# Results for crystals of three elements: elastic constant C44, elastic constant C13 and transverse speed of sound

This memo covers 10 crystals of three elements. For each, elastic constant C44, elastic constant C13 and transverse speed of sound were calculated with PBEsol, using VASP 6.6.1.

```
crystal             C44 (GPa)  C13 (GPa)  transverse speed of sound (km/s)
Sc2AlN3 (I4/mmm)        183.0        130                             6.266
LuAl3C3 (P6_3/mmc)      154.8         70                             5.031
Mg6ZnO7 (I4/mmm)        134.3        101                             5.364
BaTiS3 (P4mm)            37.8         46                             2.927
NaSbS2 (R-3m)            26.9         28                             2.680
AlGa2Sb3 (P3m1)          26.7         27                             2.441
Tl2CdTe4 (I-4)           17.3         20                             1.341
In2BrCl (R-3m)           13.1         21                             1.129
Hg4TeS3 (P3m1)           11.0         39                             1.330
K4HgAs2 (R-3m)            5.0          8                             1.579
```

The transverse speed of sound ranges from 1.129 km/s for In2BrCl to 6.266 km/s for Sc2AlN3. Crystals with a higher transverse speed of sound mostly have a higher elastic constant C44 as well. K4HgAs2 and In2BrCl go against this. K4HgAs2 has the higher transverse speed of sound (1.579 km/s against 1.129 km/s), yet its elastic constant C44 is lower: 5.0 GPa against 13.1 GPa.